# Point defects in crystals that contain sulfur: change in volume per atom and maximum gap near the Fermi level

The table lists change in volume per atom and maximum gap near the Fermi level for 7 point defects in crystals that contain sulfur. All values were calculated with PBE+D4 in CP2K.

| crystal | crystal structure | defect | change in volume (%) | max. gap near the Fermi level (eV) |
|---|---|---|---|---|
| Cd4TeSe2S | Pmm2 | 25% P | -1.83 | 0.4 |
| Zn3Cd2SeS4 | R3m | Br-doped, cell of 30 atoms | 3.28 | 0.5 |
| Cd4SeS3 | P3m1 | 6.25% In | 1.13 | 0.5 |
| LiGaS2 | R3m | 7.14% Br | 4.64 | 0.6 |
| Cd4TeS3 | P-43m | Br-doped, cell of 32 atoms | 2.46 | 0.7 |
| SbSBr | Pnma | Cl-doped, cell of 24 atoms | 0.76 | 1.6 |
| Sr4Se3S | R-3m | P-doped, cell of 32 atoms | 0.60 | 2.0 |

The largest change in volume per atom belongs to LiGaS2 with 7.14% Br, at 4.64 %. The smallest belongs to Cd4TeSe2S with 25% P, at -1.83 %. The change in volume per atom and the maximum gap near the Fermi level show no clear relation in this table. Split the table by whether the crystals contain selenium. The 4 that do average 0.79 % in change in volume per atom. The rest average 2.62 %.